For 16 crystals of space group R-3m, the table gives the elastic constant C13, elastic constant C11 and Young's modulus as calculated with LDA in SIESTA.

\begin{tabular}{lrrr}
\hline
crystal & C13 (GPa) & C11 (GPa) & Young's modulus (GPa) \\
\hline
MgI2 & 9.62 & 53.7 & 30.67 \\
MgBr2 & 11.15 & 64.1 & 33.04 \\
Pb2TeSe & 42.31 & 92.8 & 76.41 \\
Bi2Se3 & 37.56 & 101.4 & 74.07 \\
Ga2TeS & 51.58 & 102.5 & 66.07 \\
CdPbSe2 & 54.65 & 106.6 & 77.48 \\
Bi2S3 & 30.54 & 107.7 & 74.21 \\
Sb & 29.57 & 108.0 & 77.34 \\
CaCN2 & 65.48 & 109.9 & 37.20 \\
LiAu3O2 & 112.55 & 122.7 & 18.70 \\
LiAgH2 & 35.15 & 128.0 & 83.00 \\
SrSi2 & 31.83 & 128.6 & 100.85 \\
Ge2SeS & 49.93 & 139.6 & 127.36 \\
SiGe & 35.83 & 161.5 & 134.09 \\
InAgO2 & 101.91 & 183.4 & 80.39 \\
InAuO2 & 125.94 & 186.8 & 90.04 \\
\hline
\end{tabular}

Crystals with a higher Young's modulus tend to have a higher elastic constant C11 as well, though not without exception. Pb2TeSe and LiAu3O2 depart from this pattern. The Young's modulus is higher for Pb2TeSe (76.41 GPa) than for LiAu3O2 (18.70 GPa), yet the elastic constant C11 of Pb2TeSe, at 92.8 GPa, is lower than the 122.7 GPa found for LiAu3O2. The highest Young's modulus in the table belongs to SiGe, the lowest Young's modulus to LiAu3O2.